**Calculated maximum zone-centre phonon frequency without LO shift, minimum direct gap, static permittivity and refractive index of crystals that contain fluorine**

Below are the maximum zone-centre phonon frequency without LO shift, minimum direct gap, static permittivity and refractive index of 12 crystals that contain fluorine, all calculated in Quantum ESPRESSO at the PBE level.

| crystal | structure | max. phonon at Γ, no LO shift (cm⁻¹) | minimum direct gap (eV) | static relative permittivity | long-wavelength refractive index |
|---|---|---|---|---|---|
| NaHF2 | R-3m | 1706 | 6.93 | 4.69 | 1.3 |
| InF3 | ReO3 type | 490 | 4.07 | 5.91 | 1.5 |
| CdF2 | rutile | 428 | 2.85 | 7.53 | 1.6 |
| KNbF6 | P4_2/mcm | 659 | 5.49 | 7.96 | 1.4 |
| BaSr3F8 | Pm-3m | 344 | 6.67 | 8.28 | 1.5 |
| CdF2 | Pbcn | 424 | 2.93 | 8.36 | 1.6 |
| Ca3CdF8 | Pm-3m | 380 | 5.09 | 8.95 | 1.5 |
| Sr3PbF8 | Pm-3m | 339 | 5.74 | 11.80 | 1.6 |
| Ba3CdF8 | Pm-3m | 326 | 4.64 | 11.81 | 1.6 |
| Mg3CdF8 | Pm-3m | 468 | 4.78 | 12.94 | 1.5 |
| LiAgF2 | P6_3/mmc | 533 | 2.02 | 16.17 | 1.8 |
| Mg3PbF8 | Pm-3m | 458 | 4.99 | 30.10 | 1.6 |

The minimum direct gap is largest for NaHF2, at 6.93 eV, and smallest for LiAgF2, at 2.02 eV. Crystals with a larger minimum direct gap mostly have a lower refractive index. Compare Sr3PbF8 and InF3: the minimum direct gap is 5.74 eV against 4.07 eV, so larger for Sr3PbF8, but the refractive index of Sr3PbF8, 1.6, is higher than the 1.5 of InF3.